Exercise: mean nearest-neighbour distance and work function across films with (110) faces

In this exercise we work with 10 films with (110) faces, whose mean nearest-neighbour distance and work function were computed at the PBEsol level in Quantum ESPRESSO.

| crystal | crystal structure | film | mean nearest-neighbour distance (Å) | work function (eV) |
|---|---|---|---|---|
| NbRh(110) | – | 8 Å, Rh at the surface | 2.7152 | 4.5 |
| CoSi2(110) | fluorite | 3.8 Å | 2.2665 | 4.9 |
| ScRh(110) | CsCl type | 13.5 Å | 2.7067 | 4.1 |
| Ti(110) | fcc | 11.5 Å | 2.7830 | 3.4 |
| Hg(110) | I4/mmm | 13.4 Å | 3.1547 | 4.5 |
| TiZn(110) | CsCl type | 8.8 Å | 2.6894 | 4.7 |
| NiPt(110) | P4/mmm | 13.3 Å | 2.5762 | 5.4 |
| CrRu2Si(110) | Heusler | 8.3 Å | 2.4750 | 4.8 |
| Ru(110) | fcc | 5.3 Å | 2.5522 | 4.7 |
| PtRu2(110) | C2/m | 7.8 Å | 2.5400 | 4.7 |

Next, set mean nearest-neighbour distance against work function. On the whole, the crystals with a larger mean nearest-neighbour distance are those with a smaller work function. Against the tendency, NiPt(110) combines a larger mean nearest-neighbour distance than CrRu2Si(110) (2.5762 Å against 2.4750 Å) with a work function that is larger (5.4 eV against 4.8 eV). The work function ranges from 3.4 eV for Ti(110) up to 5.4 eV for NiPt(110).